# Crystals that contain gallium and their calculated formation energies

The formation energies of 17 crystals that contain gallium were calculated with PBEsol, using SIESTA, and are collected in the table. Mean atomic masses were determined from the formulas and are not computed results.

```
crystal,formation energy (eV/atom),mean atomic mass (u)
Ga6PN5 (Cm),-0.5709,43.28
Ga3SbAsN (P3m1),-0.0210,69.98
Al4GaCo5 (P4/mmm),-0.5323,47.23
Sc2GaN3 (P-3m1),-1.6472,33.61
GaAgTe2 (I4/mcm),0.0599,108.20
GaInHgTe4 (Aem2),-0.2581,127.93
AlGaO3 (I4/mcm),-2.1433,28.94
YAlGaN3 (Cm),-1.3771,37.94
Ga3Au2Pt (C2),-0.2343,133.03
Ga3AuPt2 (C2),-0.3513,132.72
Ga2SbAs (Pmn2_1),-0.2045,84.03
Ga5P3N2 (Imm2),-0.3655,46.96
Ga3InAs2N2 (Fmm2),-0.1540,62.73
Ga4AgAu (Pmn2_1),-0.0569,97.29
AlGaAu6H12 (R-3m),0.3962,64.53
ScGaN2 (I4_1/amd),-1.2948,35.67
GaFe (CsCl type),-0.0551,62.78
```

Crystals with a higher formation energy tend to have a higher mean atomic mass. Comparing AlGaAu6H12 with Ga3Au2Pt gives a counterexample. The formation energy of AlGaAu6H12 (0.3962 eV/atom) exceeds that of Ga3Au2Pt (-0.2343 eV/atom), while the mean atomic mass of AlGaAu6H12 (64.53 u) is lower than that of Ga3Au2Pt (133.03 u). Among the entries, the highest formation energy belongs to AlGaAu6H12, at 0.3962 eV/atom, and the lowest to AlGaO3, at -2.1433 eV/atom.